**Results for crystals of three elements: maximum atomic spin moments**

For 10 crystals of three elements, the maximum atomic spin moments were calculated with r2SCAN. The calculations were performed with the unnamed plane-wave code, and the results are collected in the table. The structures used here were obtained from a previous relaxation with PBEsol. The column for the mean atomic mass contains no calculated results, since this quantity is determined by the formula.

| crystal | structure | max. spin moment of an atom (μB) | mean atomic mass (u) |
|---|---|---|---|
| HoAgTe2 | I4_1/amd | 3.78 | 132.00 |
| HoAgSe2 | I4_1/amd | 3.83 | 107.69 |
| Fe3Ag3Sb2 | P4mm | 2.80 | 91.83 |
| ZrHfFe4 | P-6m2 | 2.42 | 82.18 |
| MnFe3Co10 | P3m1 | 2.74 | 57.99 |
| Nb4MnS8 | P6_3/mmc | 3.57 | 52.54 |
| RuWO5 | P4/nmm | 0.05 | 52.13 |
| NbVO4 | Imm2 | 1.28 | 34.64 |
| KV2O5 | Pmmn | 0.39 | 27.62 |
| TiVO4 | I-4m2 | 0.83 | 27.13 |

The maximum atomic spin moment ranges from 0.05 μB for RuWO5 to 3.83 μB for HoAgSe2. The maximum atomic spin moments and mean atomic masses in the table are broadly correlated: crystals with a larger maximum atomic spin moment mostly show a higher mean atomic mass. This trend is not followed by Nb4MnS8 and ZrHfFe4. For Nb4MnS8, the maximum atomic spin moment is 3.57 μB and the mean atomic mass is 52.54 u, while for ZrHfFe4 they are 2.42 μB and 82.18 u. Thus the maximum atomic spin moment of Nb4MnS8 is larger, but its mean atomic mass is lower. Averaged over the 4 crystals that contain oxygen, the maximum atomic spin moment is 0.64 μB. For the other crystals, the average is 3.19 μB.